Each row is one of 12 point defects in crystals that contain barium. The columns give the change in volume per atom and maximum gap near the Fermi level. These were calculated in Quantum ESPRESSO with PBEsol.

| crystal | crystal structure | defect | change in volume (%) | max. gap near the Fermi level (eV) |
|---|---|---|---|---|
| Ba2HF3 | R3m | O-doped, cell of 24 atoms | −0.11 | 4.00 |
| BaIF | P4/nmm | 12.5% O | 0.01 | 3.69 |
| Ba4Nb2O9 | P6_3/m | La-doped, cell of 30 atoms | −3.90 | 3.44 |
| Ba2SiO4 | Pnma | N-doped, cell of 28 atoms | 0.65 | 3.32 |
| Ba3Zr2O7 | I4/mmm | 7.14% Cl | 3.65 | 3.24 |
| BaSr7Ti8O24 | Pm-3m | Y-doped, cell of 40 atoms | −0.59 | 2.04 |
| BaSnO3 | P4/mmm | 25% In, −3% biaxial strain in the (001) plane | 1.45 | 2.00 |
| BaTiO3 | P4mm | Rb-doped, cell of 40 atoms | 0.99 | 1.97 |
| BaI2 | P-62m | 8.33% Te | −0.30 | 1.93 |
| BaCu2O2 | I4_1/amd | 25% H | −0.23 | 1.40 |
| BaSrTi2O6 | I4mm | N-doped, cell of 40 atoms | 0.22 | 1.20 |
| BaLiP | P-62m | 16.7% Se | 0.31 | 0.64 |

The change in volume per atom ranges from −3.90 % for La-doped Ba4Nb2O9 to 3.65 % for Ba3Zr2O7 with 7.14% Cl. Knowing the maximum gap near the Fermi level does not help to predict the change in volume per atom in this set.